Calculations with PBEsol in VASP 6.6.1 give the density, band gap and volume per atom of 14 crystals of space group R3m that contain sulfur. The table collects the results. One column differs in kind. The mean atomic mass follows from the formula and is not a calculated result.

```
crystal	density (g/cm³)	band gap (eV)	mean atomic mass (u)	volume per atom (Å³)
Mg8Se5S3	2.875	2.5	42.8	24.74
Zn4CdS5	4.375	1.5	53.4	20.28
NaGdSeS	5.049	1.5	72.8	23.95
MgPbS2	4.425	1.2	73.9	27.73
Be3CdSe2S2	4.195	1.0	45.2	17.89
Zn3Cd2Se4S	5.326	0.7	76.9	23.97
InAgS2	5.574	0.4	71.7	21.36
KBS2	2.434	0.3	28.5	19.45
Zn5Te2SeS2	5.181	0.3	72.5	23.24
CuBS2	4.026	0.2	34.6	14.28
Zn3Hg2Se4S	6.477	0.0	94.5	24.23
CuBiS2	6.225	0.0	84.2	22.45
CoPdSO	7.072	0.0	53.4	12.53
TlCdSbS	6.345	0.0	117.7	30.79
```

The volume per atom spans a range from 12.53 Å³ for CoPdSO to 30.79 Å³ for TlCdSbS. The volume per atom and the mean atomic mass tend to rise together. Where the volume per atom is larger, the mean atomic mass is mostly higher too. Compare Mg8Se5S3 and CuBiS2. The volume per atom of Mg8Se5S3 is larger, at 24.74 Å³ against 22.45 Å³. Yet its mean atomic mass is lower: 42.8 u against 84.2 u.